### Crystals of space group P2/m: density of states near the Fermi level, formation energy and mean nearest-neighbour distance

For 12 crystals of space group P2/m we compute the density of states near the Fermi level, formation energy and mean nearest-neighbour distance with PBEsol, using VASP, and collect the results in the table below.

| crystal | DOS within 0.2 eV of the Fermi level (states/eV per atom) | formation energy (eV/atom) | mean nearest-neighbour distance (Å) |
|---|---|---|---|
| CoCu5 | 0.543 | 0.08 | 2.473 |
| Au3PdSb | 0.434 | -0.03 | 2.705 |
| HfTiV2N4 | 0.513 | -1.56 | 2.088 |
| CuAu3Si4 | 0.338 | 0.07 | 2.474 |
| Al5Ni | 0.377 | -0.15 | 2.631 |
| MnCoSb4 | 0.488 | -0.12 | 2.534 |
| Au3Pd2Si3Bi2 | 0.320 | -0.08 | 2.557 |
| Cd3Ni4Ge3 | 0.353 | -0.17 | 2.436 |
| CaTi2S4 | 0.614 | -1.66 | 2.470 |
| MgReS4 | 0.519 | -0.55 | 2.321 |
| Cu5Pt | 0.311 | -0.07 | 2.511 |
| Nb5W | 1.207 | -0.02 | 2.787 |

The density of states near the Fermi level spans a range from 0.311 states/eV per atom for Cu5Pt to 1.207 states/eV per atom for Nb5W. In this table the density of states near the Fermi level and the formation energy show no clear relation. The density of states near the Fermi level hardly separates HfTiV2N4 from MgReS4 (0.513 states/eV per atom against 0.519 states/eV per atom), but the formation energy does: -1.56 eV/atom for HfTiV2N4, -0.55 eV/atom for MgReS4.